### Crystals that contain silicon: calculated minimum direct gap and effective electron mass

The table below lists the minimum direct gap and effective electron mass of 6 crystals that contain silicon, calculated with BLYP in VASP. Before these calculations, all structures were relaxed with a different method, r2SCAN. Unlike the other columns, the mean atomic mass comes from the formula alone, not from the calculations.

| crystal | structure | mean atomic mass (u) | minimum direct gap (eV) | electron mass (mₑ) |
|---|---|---|---|---|
| BaNa2SiTe4 | I-42m | 90.2 | 1.134 | 0.4 |
| ZnAu2SiS4 | I-42m | 77.0 | 0.402 | 0.1 |
| BaNa2SiSe4 | I-42m | 65.9 | 2.330 | 0.5 |
| SiGe5N8 | Pm | 35.9 | 2.648 | 0.3 |
| SnSiO4 | P2 | 35.1 | 2.316 | 0.5 |
| SiGeO4 | Cc | 27.5 | 4.703 | 0.5 |

- Where the minimum direct gap is larger, the mean atomic mass is usually lower.
- BaNa2SiTe4 goes against the trend when set beside ZnAu2SiS4. Its minimum direct gap is larger, 1.134 eV against 0.402 eV, while its mean atomic mass is higher, 90.2 u against 77.0 u.
- Although the minimum direct gap of BaNa2SiSe4 (2.330 eV) is close to that of SnSiO4 (2.316 eV), their mean atomic mass differs clearly, at 65.9 u and 35.1 u.
- The minimum direct gap ranges from 0.402 eV for ZnAu2SiS4 to 4.703 eV for SiGeO4.